This table collects 12 crystals that contain niobium. Their mean nearest-neighbour distance, Young's modulus and bulk modulus were calculated with the unnamed plane-wave code at the r2SCAN+D3(BJ) level.

| crystal | structure | mean nearest-neighbour distance (Å) | Young's modulus (GPa) | bulk modulus (GPa) |
|---|---|---|---|---|
| NbTeSe | P-3m1 | 2.6822 | 62.01 | 38.6 |
| NbS2 | P6_3/mmc | 2.4723 | 64.72 | 53.5 |
| NbS2 | Cmcm | 2.4713 | 64.63 | 53.6 |
| NbMoS4 | P-6m2 | 2.4359 | 83.76 | 57.7 |
| NbMoS4 | C2/m | 2.4184 | 84.40 | 56.4 |
| NbMo3S8 | Imm2 | 2.4102 | 94.27 | 59.5 |
| TiNbAsC | P4/mmm | 2.3857 | 287.28 | 194.3 |
| TiNbPC | P4/mmm | 2.3372 | 339.43 | 212.6 |
| TaNbC2 | P4/mmm | 2.2224 | 592.72 | 333.3 |
| TiNbCN | P4/mmm | 2.1610 | 522.56 | 309.1 |
| Sr3LiNbO6 | R-3c | 2.1489 | 137.30 | 104.5 |
| Na2TaNbO6 | R3 | 1.9868 | 118.97 | 93.1 |

Of all entries, NbTeSe has the lowest Young's modulus and TaNbC2 the highest, at 62.01 GPa and 592.72 GPa respectively. Looking at bulk modulus and Young's modulus side by side, most crystals with a higher bulk modulus also show a higher Young's modulus.

An example that goes the other way: the bulk modulus of NbS2 (Cmcm) (53.6 GPa) is higher than that of NbS2 (P6_3/mmc) (53.5 GPa), and still NbS2 (Cmcm) has a lower Young's modulus, 64.63 GPa compared with 64.72 GPa. Grouping the rows helps here: the crystals that contain carbon, 4 in all, have a mean Young's modulus of 435.50 GPa, and the others have a mean of 88.76 GPa.